In the table, 8 crystals with the antifluorite structure are given with their lattice parameter a and density, which were obtained from PBE calculations in VASP. Unlike the other columns, the mean atomic mass follows directly from the formula.

| crystal | a (Å) | density (g/cm³) | mean atomic mass (u) |
|---|---|---|---|
| Hf2H | 5.826 | 12.1 | 119.3 |
| Co2Ir | 5.631 | 11.5 | 103.4 |
| Pd2C | 5.351 | 9.7 | 75.0 |
| Sb2Se | 7.002 | 6.2 | 107.5 |
| Ca2Ir | 6.896 | 5.5 | 90.8 |
| Cu2Cl | 5.934 | 5.2 | 54.2 |
| Mg2Ge | 6.410 | 3.0 | 40.4 |
| Cs2Ba | 11.380 | 1.8 | 134.4 |

Of all crystals in the table, Pd2C has the smallest lattice parameter a (5.351 Å) and Cs2Ba the largest (11.380 Å). Density and lattice parameter a tend to run in opposite directions: where the density is higher, the lattice parameter a is mostly smaller. An exception is found for Hf2H and Pd2C: the density of Hf2H is higher (12.1 g/cm³ against 9.7 g/cm³), yet its lattice parameter a is larger (5.826 Å against 5.351 Å).